Computed density and mean nearest-neighbour distance across crystals of space group P-4m2 that contain antimony

This table summarizes density and mean nearest-neighbour distance of 10 crystals of space group P-4m2 that contain antimony, as computed at the PET-OMAD-S level with UPET 0.3.1. No calculation enters the mean atomic mass, which is fixed by the formula.

```
crystal     mean atomic mass (u)  density (g/cm³)  mean nearest-neighbour distance (Å)
Ga3InSb2P6                  62.8              4.4                                 2.44
Al3GaSb4                    79.7              4.6                                 2.66
Al2Ga2Sb3N                  71.6              5.1                                 2.44
In3CuSb2S2                  89.5              5.5                                 2.56
Ga6BiSb5                   103.0              5.9                                 2.65
Mg2Cu2SnSb                  69.4              5.9                                 2.66
Ga4BiSb3                   106.6              6.1                                 2.66
In2BiSb                    140.1              6.4                                 2.85
BSbN2                       40.1              6.5                                 1.78
Zr2CuSb3                   101.9              7.9                                 2.86
```

Where the mean nearest-neighbour distance is larger, the mean atomic mass is usually higher too. This does not hold for Mg2Cu2SnSb and In3CuSb2S2: Mg2Cu2SnSb has the larger mean nearest-neighbour distance (2.66 Å against 2.56 Å), but its mean atomic mass is lower (69.4 u against 89.5 u).